# Density of states near the Fermi level and formation energy of crystals of space group R-3m

The density of states near the Fermi level and formation energy of 11 crystals of space group R-3m were calculated with PBEsol in Quantum ESPRESSO 7.5 and are gathered in the table that follows. The mean atomic mass in the table is not a calculated result but follows directly from the chemical formula.

```
crystal    DOS within 0.2 eV of the Fermi level (states/eV per atom)  mean atomic mass (u)  formation energy (eV/atom)
Zr2FeNi3                                                        1.11                  69.1                      −0.367
NbNi                                                            1.01                  75.8                       0.137
TaCr4C5                                                         0.81                  44.9                      −0.019
Ag4Te3                                                          0.54                 116.3                       0.036
HfTi2V2N5                                                       0.49                  44.6                      −1.625
AlCu                                                            0.31                  45.3                      −0.119
Al2Cu2Ag                                                        0.28                  57.8                      −0.045
AgSbTe2                                                         0.28                 121.2                      −0.081
LiMoO2                                                          0.25                  33.7                      −1.951
Cd4SnTe5                                                        0.19                 120.6                      −0.280
ZrHgH6                                                          0.19                  37.2                       0.048
```

No consistent pattern links the mean atomic mass to the formation energy among these crystals. The highest formation energy in the set belongs to NbNi (0.137 eV/atom), and the lowest belongs to LiMoO2 (−1.951 eV/atom).